Below are 7 point defects in crystals that contain vanadium with their maximum atomic spin moment and density of states near the Fermi level, each calculated in VASP using LDA.

| crystal | crystal structure | defect | max. spin moment of an atom (μB) | DOS within 0.4 eV of the Fermi level (states/eV per atom) |
|---|---|---|---|---|
| Ti2NbVO8 | Cmm2 | O vacancy (site 2 of 4), cell of 23 atoms | 1.436 | 0.49 |
| VTeSe | – | 25% Ta, sheet | 0.692 | 0.73 |
| VO2 | rutile | 12.5% W | 0.099 | 0.67 |
| Nb2VWO8 | P2/m | Se-doped, cell of 24 atoms | 1.362 | 0.54 |
| VPt3 | I4/mmm | 16.7% Au | 0.452 | 0.91 |
| VMnO4 | Cmmm | Sn-doped, cell of 24 atoms | 2.212 | 0.43 |
| TiVO4 | Cmmm | V-on-Ti antisite, cell of 24 atoms | 0.917 | 0.50 |

The density of states near the Fermi level is highest for VPt3 with 16.7% Au, at 0.91 states/eV per atom, and lowest for Sn-doped VMnO4, at 0.43 states/eV per atom. Across the table, maximum atomic spin moments and densities of states near the Fermi level mostly move in opposite directions. Exceptions exist, among them VTeSe with 25% Ta and VO2 with 12.5% W. The maximum atomic spin moment of VTeSe with 25% Ta is larger (0.692 μB versus 0.099 μB), while its density of states near the Fermi level is higher (0.73 states/eV per atom versus 0.67 states/eV per atom).